Below are surface energy and work function of 10 films with (111) faces. All values come from PBE calculations run in PySCF 2.15.1.

| crystal | crystal structure | film | surface energy (J/m²) | work function (eV) |
|---|---|---|---|---|
| TaAg3(111) | Cu3Au type | 9.6 Å | 0.886 | 4.40 |
| La3Sn(111) | Cu3Au type | 11.7 Å | 0.760 | 3.10 |
| Ag3Au(111) | Cu3Au type | 7.2 Å | 0.760 | 4.69 |
| W(111) | bcc | 6.4 Å | 3.763 | 4.01 |
| Ag(111) | fcc | 12.0 Å | 0.787 | 4.46 |
| Cu(111) | fcc | 4.2 Å | 1.235 | 4.72 |
| Cs2MoCl6(111) | Fm-3m | 18.4 Å | 0.078 | 4.98 |
| AgSn2(111) | fluorite | 7.9 Å | 0.366 | 4.02 |
| In2Au(111) | antifluorite | 15.5 Å | 0.469 | 3.89 |
| Ru(111) | fcc | 8.8 Å | 2.522 | 4.93 |

This table shows no consistent relation between the work function and the surface energy. W(111) has the highest surface energy (3.763 J/m²), Cs2MoCl6(111) the lowest (0.078 J/m²). A similar work function does not ensure a similar surface energy: Cs2MoCl6(111) and Ru(111) have 4.98 eV and 4.93 eV, yet 0.078 J/m² and 2.522 J/m².